For 9 films with (100) faces, mean nearest-neighbour distance and surface energy were computed at the PET-MAD-S 1.6 level using UPET and are summarized in the table.

| crystal | crystal structure | film | mean nearest-neighbour distance (Å) | surface energy (J/m²) |
|---|---|---|---|---|
| Ti4CN(100) | I-4m2 | 6.2 Å | 2.04 | 2.220 |
| Zr2Zn(100) | I4/mmm | 6.6 Å | 2.86 | 1.868 |
| Al4CuRh(100) | I422 | 9.0 Å | 2.49 | 1.686 |
| Sc2InNi2(100) | P4/mbm | 10.6 Å | 2.59 | 1.587 |
| ZrGa3(100) | I4/mmm | 4.0 Å | 2.59 | 1.357 |
| ThSb2(100) | P4/nmm | 8.7 Å | 3.10 | 1.110 |
| Bi2SeO2(100) | I4/mmm | 5.9 Å | 2.39 | 0.883 |
| GaAlAs2(100) | Pmn2_1 | 10.1 Å | 2.44 | 0.768 |
| Cd3Br4F2(100) | I4/mmm | 15.8 Å | 2.43 | 0.138 |

Ti4CN(100) has the highest surface energy in the table (2.220 J/m²), and Cd3Br4F2(100) has the lowest surface energy (0.138 J/m²). No clear relation between mean nearest-neighbour distance and surface energy is apparent in this set.